## Films with (110) faces: work function and surface energy

The table below lists work function and surface energy for 12 films with (110) faces. All values were calculated at the PBE level with VASP.

| crystal | crystal structure | film | work function (eV) | surface energy (J/m²) |
|---|---|---|---|---|
| NbP(110) | I4_1md | 3.5 Å | 4.297 | 2.087 |
| Pt3Ir(110) | P4/mmm | 5.9 Å | 5.578 | 1.999 |
| NbC(110) | zinc blende | 3.4 Å | 4.232 | 2.048 |
| Co(110) | fcc | 3.7 Å | 4.340 | 2.470 |
| W2MoSi6(110) | Fmmm | 7.9 Å | 4.796 | 2.431 |
| AlPd(110) | CsCl type | 6.5 Å | 4.706 | 1.190 |
| Ta(110) | bcc | 11.6 Å | 4.760 | 2.345 |
| NiSi2(110) | fluorite | 11.5 Å | 4.613 | 1.085 |
| Ti4CN3(110) | P4/mmm | 8.5 Å | 3.153 | 1.290 |
| Hf5CN4(110) | I4/m | 5.1 Å | 2.692 | 2.052 |
| Ti2Nb5(110) | C2/m | 4.5 Å | 4.118 | 2.139 |
| Al2Cu(110) | antifluorite | 6.1 Å | 4.450 | 1.239 |

At the upper end of the surface energy range is Co(110) with 2.470 J/m². At the lower end is NiSi2(110) with 1.085 J/m². Within this set, the surface energy does not follow the work function in any evident way. With almost equal work functions, 4.706 eV for AlPd(110) and 4.760 eV for Ta(110), the two crystals differ clearly in surface energy, at 1.190 J/m² and 2.345 J/m².